### Crystals that contain nitrogen: minimum direct gaps

We calculated the minimum direct gaps of 6 crystals that contain nitrogen. The method was LDA. The calculations ran in FLEUR. Structure relaxation was done separately, with PBEsol. Note the difference between the columns. The mean atomic mass follows from the formula, not from the calculations.

| crystal | mean atomic mass (u) | minimum direct gap (eV) |
|---|---|---|
| Y2InN3 (P-3m1) | 56 | 1.9 |
| Zr2SN2 (P-3m1) | 49 | 1.6 |
| YAlInN3 (C2/m) | 45 | 1.7 |
| Sc2InN3 (P-3m1) | 41 | 2.0 |
| Al2InN3 (P-3m1) | 35 | 3.0 |
| Sc3AlN4 (I4/mmm) | 27 | 0.2 |

The largest minimum direct gap in the table belongs to Al2InN3, at 3.0 eV. The smallest belongs to Sc3AlN4, at 0.2 eV. There is no clear link between the mean atomic mass and the minimum direct gap in this set.